This entry collects Debye temperature and shear modulus for 13 crystals of four elements. None of the values is measured: I calculated all of them in SevenNet with SevenNet-l3i5+D3(BJ).

```
crystal             elastic Debye temperature (K)  shear modulus (GPa)
LaLuAl2O6 (P4/mmm)                         598.81               115.80
Y2HfTiO7 (Imma)                            552.63                93.28
Hf2SiSnO8 (P-1)                            544.24               104.91
ScGa2InO6 (R3)                             511.86                69.55
ScAlCu2O4 (C2/m)                           497.25                53.69
Li4Ta3NbO12 (R3)                           469.79                64.82
GeSnBi2O7 (Imma)                           407.51                69.02
HfTiPb2O6 (Fm-3m)                          406.70                77.40
HfTiPb2O6 (P4mm)                           339.18                53.23
Al4SbAs2P (Amm2)                           322.11                27.75
AlCu2BSe4 (I-4)                            274.62                25.22
Li2Ga2Se3S (C2)                            240.78                16.34
CdHgTeSe (R3m)                             129.37                10.04
```

The shear modulus ranges from 10.04 GPa for CdHgTeSe to 115.80 GPa for LaLuAl2O6. On the whole, the shear modulus is higher where the Debye temperature is higher. ScAlCu2O4 has a higher Debye temperature than HfTiPb2O6 (Fm-3m) (497.25 K against 406.70 K), yet its shear modulus is lower: 53.69 GPa against 77.40 GPa.